Computed maximum shift of a host atom and density of states near the Fermi level for point defects in crystals that contain carbon

We calculated the maximum shift of a host atom and density of states near the Fermi level of 6 point defects in crystals that contain carbon with PBEsol in VASP 6.6.1 and list the results below.

```
crystal    crystal structure                                                                 defect  max. shift of a host atom (Å)  DOS within 0.4 eV of the Fermi level (states/eV per atom)
Si5C                    Imm2                                       F interstitial, cell of 31 atoms                            1.0                                                       0.12
Ti4AlGeC2              P-6m2                                           Ge vacancy, cell of 31 atoms                            0.1                                                       0.48
Ta2C               CdI2 type  C vacancy, −1.5% biaxial strain in the (0001) plane, cell of 26 atoms                            0.0                                                       0.40
TaC                rock salt                                       C interstitial, cell of 33 atoms                            0.3                                                       0.29
Ti2CN                 P4/mmm                                            C vacancy, cell of 31 atoms                            0.1                                                       0.32
Ta6CN2                  P312                                           Ta vacancy, cell of 26 atoms                            0.2                                                       0.38
```

The density of states near the Fermi level ranges from 0.12 states/eV per atom for the F interstitial in Si5C to 0.48 states/eV per atom for the Ge vacancy in Ti4AlGeC2. The density of states near the Fermi level broadly decreases as the maximum shift of a host atom increases across the table. Compared with the C vacancy in Ta2C, the Ge vacancy in Ti4AlGeC2 has a larger maximum shift of a host atom (0.1 Å against 0.0 Å) but a higher density of states near the Fermi level (0.48 states/eV per atom against 0.40 states/eV per atom), contrary to the trend.